This table presents the defect formation energy, maximum shift of a host atom and outward shift of the neighbours of 7 point defects in crystals that contain selenium. The values were computed with PBEsol using the unnamed code.

```
crystal	crystal structure	defect	defect formation energy (eV)	max. shift of a host atom (Å)	mean outward shift of neighbours (Å)
ZnBeTeSe	Pmm2	Te vacancy, cell of 31 atoms	2.7	0.76	-0.1
Lu4Se3S	Pm-3m	S-on-Se antisite, cell of 32 atoms	-0.8	0.14	-0.1
SnPb4TeSe4	Cm	Pb vacancy (site 4 of 4), cell of 29 atoms	1.7	0.21	0.1
CdSn3Se4	R-3m	Cd-on-Sn antisite (site 2 of 2), cell of 32 atoms	0.1	0.09	-0.1
Pb2TeSe	C2/m	Se vacancy (site 1 of 2), cell of 35 atoms	2.2	0.18	0.0
Cr3Se4	P-1	Se vacancy (4-fold site), cell of 27 atoms	1.8	0.12	0.0
MgZnSe2	Cm	Se vacancy (next to 4 Zn), +0.8% biaxial strain in the (10-10) plane, cell of 31 atoms	3.5	0.78	-0.1
```

As a rule, those crystals whose maximum shift of a host atom is larger also have a defect formation energy that is higher. An exception is the S-on-Se antisite in Lu4Se3S compared with the Cd-on-Sn antisite in CdSn3Se4. Its maximum shift of a host atom is larger: 0.14 Å versus 0.09 Å. Its defect formation energy is lower: −0.8 eV versus 0.1 eV. The maximum shift of a host atom ranges from 0.09 Å for the Cd-on-Sn antisite in CdSn3Se4 to 0.78 Å for the Se vacancy in MgZnSe2.

The energies listed refer to neutral defects and to exchange of atoms with the pure elements.